Given below are density of states near the Fermi level, change in volume per atom and maximum atomic spin moment of 6 point defects in crystals that contain oxygen, as calculated with PBEsol using VASP.

| crystal | crystal structure | defect | DOS within 0.4 eV of the Fermi level (states/eV per atom) | change in volume (%) | max. spin moment of an atom (μB) |
|---|---|---|---|---|---|
| Y3TiO6 | P-62m | 8.33% P | 0.4 | 5.331 | 0.241 |
| LiCo2S2O2 | Cm | 25% P | 0.5 | 8.245 | 0.342 |
| Sr2TiReO6 | Fm-3m | La-doped, cell of 40 atoms | 0.4 | 0.093 | 1.011 |
| Sr2ZrRuO6 | I4/m | 8.33% F | 0.3 | 1.088 | 1.165 |
| TiVO4 | Cmmm | Cr-doped, cell of 24 atoms | 0.4 | -0.222 | 2.494 |
| LiFeO2 | I4_1/amd | Zn-doped, cell of 32 atoms | 0.6 | 0.719 | 2.619 |

A larger maximum atomic spin moment mostly goes with a smaller change in volume per atom here. Compare LiCo2S2O2 with 25% P (maximum atomic spin moment 0.342 μB, change in volume per atom 8.245 %) with Y3TiO6 with 8.33% P (maximum atomic spin moment 0.241 μB, change in volume per atom 5.331 %). LiCo2S2O2 with 25% P has the larger maximum atomic spin moment, yet the larger change in volume per atom. At 2.619 μB, the maximum atomic spin moment of Zn-doped LiFeO2 is the largest in the table. The smallest is that of Y3TiO6 with 8.33% P, at 0.241 μB.